## Shear modulus, Poisson's ratio, bulk modulus and lattice parameter a of crystals of space group Fm-3m that contain strontium

Listed below are 6 crystals of space group Fm-3m that contain strontium together with their shear modulus, Poisson's ratio, bulk modulus and lattice parameter a. All values were obtained from PBE calculations performed in the unnamed plane-wave code.

| crystal | shear modulus (GPa) | Poisson's ratio | bulk modulus (GPa) | a (Å) |
|---|---|---|---|---|
| Ba3Sr | 6 | 0.2538 | 9 | 9.915 |
| BaSr3 | 6 | 0.2727 | 11 | 9.656 |
| Sr2HfPbO6 | 67 | 0.2851 | 134 | 8.420 |
| Sr2HfFeO6 | 96 | 0.2601 | 168 | 7.912 |
| BaSrHf2O6 | 98 | 0.2416 | 157 | 8.358 |
| BaSrTi2O6 | 108 | 0.2341 | 167 | 7.959 |

Within the table, the lattice parameter a is largest for Ba3Sr, at 9.915 Å, and smallest for Sr2HfFeO6, at 7.912 Å. In this set, the order given by the lattice parameter a is the complete reversal of the order given by the bulk modulus. Averaged over the 3 crystals that contain hafnium, the lattice parameter a is 8.230 Å, while the remaining crystals average 9.177 Å.